The table lists maximum atomic spin moment and distance to the site's neighbours for 10 point defects in crystals that contain tantalum, calculated with PBEsol in VASP.

| crystal | crystal structure | defect | max. spin moment of an atom (μB) | mean distance to neighbours (Å) |
|---|---|---|---|---|
| LuYTa2O8 | C2 | 12.5% F | 0.403 | 2.1150 |
| Ta2O5 | Pmmn | 5% N | 0.506 | 1.9368 |
| YTaO4 | P2/c | H-doped, cell of 24 atoms | 0.541 | 1.8912 |
| TaMnFe4 | P6_3mc | 16.7% Hf | 3.045 | 2.7800 |
| Ba2TaFeO6 | P4/mmm | 8.33% N | 3.552 | 1.9072 |
| TaCrC2 | R-3m | 14.3% Mn | 2.067 | 2.0833 |
| Li2TaNbO6 | R3 | Zr-doped, cell of 40 atoms | 0.067 | 2.0814 |
| LiTaO3 | R3c | 16.7% N | 0.508 | 2.1484 |
| TaCo2 | cubic Laves | Ni-doped, cell of 24 atoms | 0.255 | 2.3542 |
| LaTaO4 | Cmc2_1 | 6.25% P | 0.287 | 2.4539 |

Of all entries, TaMnFe4 with 16.7% Hf reaches the largest distance to the site's neighbours (2.7800 Å), while H-doped YTaO4 has the smallest (1.8912 Å). Distance to the site's neighbours and maximum atomic spin moment look unrelated across these entries.